For this part of the work we calculated the minimum optical phonon frequency, density, lattice parameter a and maximum zone-centre phonon frequency without LO shift of 7 crystals of space group R3m that contain arsenic, using WC as implemented in SIESTA 5.4.2, and the results are collected in the table below.

| crystal | min. optical phonon at Γ (cm⁻¹) | density (g/cm³) | a (Å) | max. phonon at Γ, no LO shift (cm⁻¹) |
|---|---|---|---|---|
| In2AsP | 46 | 5.1 | 4.259 | 303 |
| GaInAs2 | 47 | 5.3 | 4.187 | 249 |
| Zn2AsI | 42 | 5.1 | 4.191 | 266 |
| In2SbAs | 36 | 5.5 | 4.487 | 210 |
| Al2SbAs | 58 | 4.0 | 4.201 | 358 |
| Cd2AsCl | 22 | 5.0 | 4.418 | 211 |
| Al2AsP | 85 | 3.0 | 3.964 | 422 |

Looking across the table, the minimum optical phonon frequency and the lattice parameter a mostly move in opposite directions, so that a higher minimum optical phonon frequency usually comes with a smaller lattice parameter a. Against this trend, In2AsP combines a higher minimum optical phonon frequency than Zn2AsI (46 cm⁻¹ versus 42 cm⁻¹) with a lattice parameter a that is larger (4.259 Å versus 4.191 Å).